The table lists 15 crystals that contain zinc with their band gap, mean nearest-neighbour distance and formation energy. We calculated these values with LDA, using CP2K. We list the mean atomic mass for reference. It derives from the formula, not from the calculations.

```
crystal      structure  band gap (eV)  mean atomic mass (u)  mean nearest-neighbour distance (Å)  formation energy (eV/atom)
LaZnSb2         P4/nmm            0.0                111.95                                 2.98                       −0.66
MgZn         CsCl type            0.0                 44.84                                 2.81                       −0.02
Zn5Al3            F222            0.0                 50.98                                 2.71                        0.03
Zn3Sb2           Pn-3m            0.0                 87.93                                 2.68                        0.19
Zn2TeSe           R-3m            0.0                 84.33                                 2.68                       −0.28
MgZnSe2           Imma            0.0                 61.91                                 2.64                       −0.79
CaZnAsBr           R3m            0.0                 65.07                                 2.55                       −0.67
Zn4TeSe3          P3m1            0.5                 78.25                                 2.44                       −0.59
ZnSe          wurtzite            1.3                 72.18                                 2.42                       −0.68
Zn2SeS           I-42d            1.6                 60.45                                 2.33                       −0.81
ZnS                R3m            2.1                 48.72                                 2.30                       −0.94
ZnS             P6_3mc            2.1                 48.72                                 2.30                       −0.94
MgZnCu2O4         Pmmm            0.0                 35.10                                 2.08                       −1.44
Zn3CdS2O2         Amm2            0.8                 50.58                                 2.06                       −1.11
Zn3Al2Si3N8         Pm            2.3                 27.90                                 1.79                       −1.19
```

Crystals with a higher formation energy tend to have a larger mean nearest-neighbour distance. The trend is not strict. Zn3Sb2 and LaZnSb2 run against this trend. Zn3Sb2 has the higher formation energy (0.19 eV/atom against −0.66 eV/atom). Yet its mean nearest-neighbour distance is smaller (2.68 Å against 2.98 Å). The formation energy reaches its maximum of 0.19 eV/atom for Zn3Sb2. Its minimum, −1.44 eV/atom, belongs to MgZnCu2O4.

LDA usually gives band gaps that are smaller than measured.